Calculations with r2SCAN in the unnamed code were carried out for 16 point defects in crystals that contain silver. The table lists the resulting outward shift of the neighbours, defect formation energy and density of states near the Fermi level.

| crystal | crystal structure | defect | mean outward shift of neighbours (Å) | defect formation energy (eV) | DOS within 0.4 eV of the Fermi level (states/eV per atom) |
|---|---|---|---|---|---|
| CrAg2O2 | P-3m1 | O vacancy, cell of 34 atoms | 0.055 | 4.305 | 0.297 |
| In4AgSbSe8 | R3m | Se vacancy (next to 1 Ag and 3 In), cell of 27 atoms | 0.336 | 2.715 | 0.207 |
| Ta2Ag | Cmmm | Ta vacancy (14-fold site), cell of 35 atoms | -0.053 | 2.548 | 0.849 |
| CsAgF3 | I4/mcm | Ag vacancy, cell of 29 atoms | 0.276 | 2.010 | 0.221 |
| ScAgSn | P-62m | Sn vacancy (next to 6 Ag and 3 Sc), cell of 26 atoms | -0.315 | 1.649 | 0.333 |
| Al2CuAg | P2/m | Ag vacancy, cell of 31 atoms | -0.045 | 0.603 | 0.325 |
| CuAg2Mo2 | I4mm | Ag-on-Cu antisite, cell of 25 atoms | 0.057 | 0.567 | 0.688 |
| InAg6Sn | P4/mmm | Ag vacancy (site 1 of 2), cell of 31 atoms | -0.038 | 0.503 | 0.327 |
| AgMo3 | P2/m | Mo-on-Ag antisite, cell of 24 atoms | -0.033 | 0.471 | 0.676 |
| AgSnBi | R-3m | Ag-on-Sn antisite, cell of 24 atoms | -0.095 | 0.361 | 0.226 |
| CuAg11Sn4 | Fmm2 | Ag vacancy (site 4 of 5), cell of 31 atoms | -0.035 | 0.335 | 0.278 |
| Nb3Ag | P2/m | Ag-on-Nb antisite (site 1 of 2), cell of 32 atoms | 0.017 | 0.265 | 0.801 |
| Cu3Ag3Sn2 | Pm | Ag vacancy (site 2 of 3), cell of 31 atoms | -0.073 | 0.170 | 0.271 |
| CaAg | CsCl type | Ag vacancy, cell of 31 atoms | 0.004 | 0.169 | 0.636 |
| Li4CuAgBi2 | R3m | Li-on-Ag antisite, cell of 32 atoms | 0.013 | -0.884 | 0.044 |
| GaAgO2 | P3m1 | Ga-on-Ag antisite, cell of 36 atoms | -0.040 | -2.928 | 0.076 |

- The Se vacancy in In4AgSbSe8 came out with the largest outward shift of the neighbours, 0.336 Å. At the other end, the Sn vacancy in ScAgSn gave -0.315 Å.
- The data showed no consistent trend between the defect formation energy and the outward shift of the neighbours.
- A mean outward shift of the neighbours of -0.111 Å was found for the 5 crystals that contain tin, compared with 0.053 Å for the remainder.

Each defect was neutral, and the pure elements served as the reservoir for exchanged atoms in the energies.